Crystals that contain ruthenium, volume per atom and Fermi velocity

We ran rev-vdW-DF2 calculations in CP2K 2026.2 for 19 crystals that contain ruthenium. The table gives the resulting volume per atom and Fermi velocity for each of them.

| crystal | volume per atom (Å³) | mean Fermi velocity (×10⁵ m/s) |
|---|---|---|
| NiCuRu (Imm2) | 12.2 | 2.016 |
| RuSnN2 (R3m) | 15.7 | 2.612 |
| Ti2CuRu (P4/mmm) | 14.4 | 2.643 |
| Nb2CuRu (P4/mmm) | 15.5 | 3.351 |
| NiRu3 (Pmm2) | 13.0 | 3.495 |
| RuMoSi (half-Heusler) | 16.3 | 3.528 |
| PtRu (WC type) | 14.7 | 3.537 |
| NiRu3 (Pmmm) | 13.1 | 3.683 |
| HgRuP2 (R3m) | 21.2 | 3.760 |
| AlRu (NiAs type) | 14.1 | 4.438 |
| GaRu (CsCl type) | 13.9 | 4.550 |
| RuMo (WC type) | 14.7 | 5.034 |
| Ta3Ru (Fm-3m) | 16.6 | 5.067 |
| ScRu (CsCl type) | 16.3 | 5.184 |
| AlRu (CsCl type) | 13.6 | 5.470 |
| Al2CuRu (P4/mmm) | 13.4 | 6.638 |
| ZrRu (CsCl type) | 17.4 | 6.805 |
| TiRu (CsCl type) | 14.5 | 7.198 |
| Ru2SiGe (Heusler) | 13.4 | 8.420 |

Looking at the Fermi velocity column, the values range from 2.016 ×10⁵ m/s for NiCuRu up to 8.420 ×10⁵ m/s for Ru2SiGe. There is no clear connection between the volume per atom and the Fermi velocity of these crystals.